Refractive index at 193 nm and extinction coefficient at 589 nm of crystals of four elements, calculated values

The following table gives refractive index at 193 nm and extinction coefficient at 589 nm for 12 crystals of four elements. The values were obtained from r2SCAN calculations performed with VASP 6.6.1.

| crystal | structure | refractive index at 193 nm | extinction coefficient at 589 nm |
|---|---|---|---|
| LuY2AlN | P4/mmm | 1.2 | 3.257 |
| Ag4TeSe2S3 | C2/m | 1.3 | 2.260 |
| GaInSbAs | Pmm2 | 1.0 | 1.337 |
| MgAg2SnSe4 | I-4 | 2.1 | 1.128 |
| CaMg2AsN | P4/mmm | 1.3 | 0.599 |
| TaRuPb2O6 | P4/mmm | 2.1 | 0.218 |
| MgBeGe2P4 | I-4 | 1.8 | 0.160 |
| TaAlPb2O6 | P4/mmm | 2.3 | 0.001 |
| Ca2ZrTiO6 | P4/mmm | 2.6 | 0.000 |
| La2ScAlO6 | R-3 | 2.5 | 0.000 |
| Mg2GaAgS4 | I-42m | 2.7 | 0.000 |
| Sc2AlAg3O6 | C2/m | 1.4 | 0.000 |

Separating the table into the 5 crystals that contain oxygen and the rest gives mean values of extinction coefficient at 589 nm of 0.044 and 1.249, respectively. In general, the extinction coefficient at 589 nm is lower where the refractive index at 193 nm is higher, although the trend is not strict. MgAg2SnSe4 and Sc2AlAg3O6 run against this tendency. The refractive index at 193 nm of MgAg2SnSe4 is higher (2.1 against 1.4), yet its extinction coefficient at 589 nm is higher (1.128 against 0.000).